This table gives calculated volume per atom and maximum zone-centre phonon frequency without LO shift for 8 crystals that contain oxygen. The calculations used SevenNet-0 and were run in SevenNet 0.13.0.

| crystal | structure | volume per atom (Å³) | max. phonon at Γ, no LO shift (cm⁻¹) |
|---|---|---|---|
| K2Si2Sn2O7 | P-3m1 | 16.5 | 941.29 |
| RbLiNb2O6 | R32 | 13.0 | 844.04 |
| ZrNbPb2O6 | Fm-3m | 14.4 | 747.15 |
| Lu2AlFeO6 | I4/m | 10.6 | 787.87 |
| SrSc2HfO6 | R32 | 12.9 | 714.32 |
| Mg2ScNbO6 | Pmm2 | 14.2 | 856.96 |
| LaLu5Al2O12 | Cm | 12.9 | 730.16 |
| NaCoO2 | R-3m | 9.6 | 449.54 |

The highest maximum zone-centre phonon frequency without LO shift belongs to K2Si2Sn2O7 (941.29 cm⁻¹), the lowest maximum zone-centre phonon frequency without LO shift to NaCoO2 (449.54 cm⁻¹). On the whole, the volume per atom and the maximum zone-centre phonon frequency without LO shift rise together, though not in every case. Compare ZrNbPb2O6 and RbLiNb2O6. The volume per atom is 14.4 Å³ for ZrNbPb2O6 and 13.0 Å³ for RbLiNb2O6, so ZrNbPb2O6 has the larger volume per atom. Still, its maximum zone-centre phonon frequency without LO shift of 747.15 cm⁻¹ is lower than the 844.04 cm⁻¹ of RbLiNb2O6.